The density and mean nearest-neighbour distance of crystals of space group Pmm2 from calculation

For 11 crystals of space group Pmm2, the density and mean nearest-neighbour distance given below were calculated with PBE in VASP 6.6.1. The mean atomic mass is independent of the calculations, being determined by the formula.

```
crystal        density (g/cm³)  mean atomic mass (u)  mean nearest-neighbour distance (Å)
Al3BAs2P2                3.202                    38                                2.306
TiV2MoSi8                4.732                    39                                2.479
HfTi3Si4                 5.791                    54                                2.622
Y2ScZn8In                6.231                    72                                2.704
Ba2Hf4SnPbO12            8.523                    75                                2.164
Si3GeSn4                 4.626                    79                                2.595
SiGe2Pb                  5.806                    95                                2.551
AlGa2InSb4               5.026                    96                                2.721
In4CuAg3                 8.246                   106                                2.845
Fe3CoAg4Pt4             13.097                   120                                2.712
AgPt2IrMo4              14.400                   134                                2.755
```

At the top of the mean nearest-neighbour distance scale stands In4CuAg3 with 2.845 Å, at the bottom Ba2Hf4SnPbO12 with 2.164 Å. Crystals with a larger mean nearest-neighbour distance tend to have a higher mean atomic mass as well. Compared with SiGe2Pb, Y2ScZn8In has a larger mean nearest-neighbour distance (2.704 Å against 2.551 Å) but a lower mean atomic mass (72 u against 95 u), contrary to the trend. With a mean nearest-neighbour distance of 2.704 Å, Y2ScZn8In nearly matches Fe3CoAg4Pt4 at 2.712 Å, yet the mean atomic mass differs markedly, 72 u against 120 u.